# Calculated Poisson's ratio, shear modulus, maximum zone-centre phonon frequency without LO shift and elastic constant C44 of crystals that contain tellurium

Calculations with PET-OMat-S+D3(BJ) in UPET were performed for 17 crystals that contain tellurium, and the resulting Poisson's ratio, shear modulus, maximum zone-centre phonon frequency without LO shift and elastic constant C44 are collected in the table below.

```
crystal      structure  Poisson's ratio  shear modulus (GPa)  max. phonon at Γ, no LO shift (cm⁻¹)  C44 (GPa)
Mg3TeSeS          P3m1           0.3726                 12.8                                 377.3      11.25
CdHg4Te5         I-4m2           0.3466                 13.9                                 147.3      20.60
WMoTe2Se2        P-6m2           0.2380                 34.9                                 336.1      19.91
Ga4TeSe2S          R3m           0.2435                 18.7                                 306.0      10.64
Cd6TeS5           P31m           0.3745                 14.9                                 290.4      12.62
ZnPbTe2         P6_3mc           0.3167                 10.2                                 202.6       5.57
InTe             P-6m2           0.2746                 13.0                                 200.9      10.56
Mo4Te2Se3S3       P3m1           0.2475                 33.4                                 443.0      15.85
In2TeSe           P3m1           0.2791                 13.9                                 207.8      11.51
Sb2Te2S            R3m           0.1821                 13.6                                 204.2      20.74
MgCd4TeS4        I-4m2           0.3788                 14.3                                 346.5      18.99
Al3Ga5Te8         P3m1           0.1890                 15.9                                 382.7       9.87
In8TeSe6S          R3m           0.2669                 14.7                                 256.3      10.31
ZnCdHgTe3         P3m1           0.3463                 14.1                                 184.4      12.11
ZnBeTeSe          P3m1           0.2811                 31.8                                 520.4      24.69
TlAgHg2Te4       I-42m           0.3528                 12.5                                 143.7      18.39
ZnCd2Te2Se        P3m1           0.3480                 15.1                                 211.2      12.08
```

Crystals with a higher shear modulus mostly have a higher maximum zone-centre phonon frequency without LO shift as well. ZnCd2Te2Se and Mg3TeSeS run against this tendency. Although ZnCd2Te2Se has the higher shear modulus (15.1 GPa, compared with 12.8 GPa for Mg3TeSeS), its maximum zone-centre phonon frequency without LO shift of 211.2 cm⁻¹ is lower than the 377.3 cm⁻¹ of Mg3TeSeS. ZnBeTeSe is found to have the highest maximum zone-centre phonon frequency without LO shift in the table (520.4 cm⁻¹), while TlAgHg2Te4 has the lowest (143.7 cm⁻¹).